The table lists the Young's modulus, elastic constant C12 and band gap of 10 crystals that contain nitrogen, calculated with PBEsol in VASP 6.6.1.

```
crystal    structure  Young's modulus (GPa)  C12 (GPa)  band gap (eV)
Sc3SnN         Pm-3m                  202.5       59.9           0.00
Zr3TiN4        Pm-3m                  413.2      118.8           0.00
InBSbN          P3m1                  117.2       71.3           0.00
Ti3C2N        I4/mmm                  497.6      165.6           0.00
Co3PbN         Pm-3m                  189.9      122.0           0.00
Li3N        P6_3/mmc                  118.1       53.1           1.19
AgNO3            R3m                   14.9       68.7           1.39
Sc2GaInN4       R-3m                  257.4      137.9           1.63
Sc2AlInN4       P3m1                  134.4      128.7           1.72
Al2InN3       I4/mmm                  361.4       56.5           2.08
```

Of the crystals in the table, 4 contain indium. Their mean band gap is 1.36 eV, against 0.43 eV for the remaining ones. For these crystals, the elastic constant C12 gives no clear indication of the band gap. With PBEsol, calculated band gaps are as a rule smaller than the measured values. The calculations leave open whether each of these crystals can be made. Some have so far only been described on paper.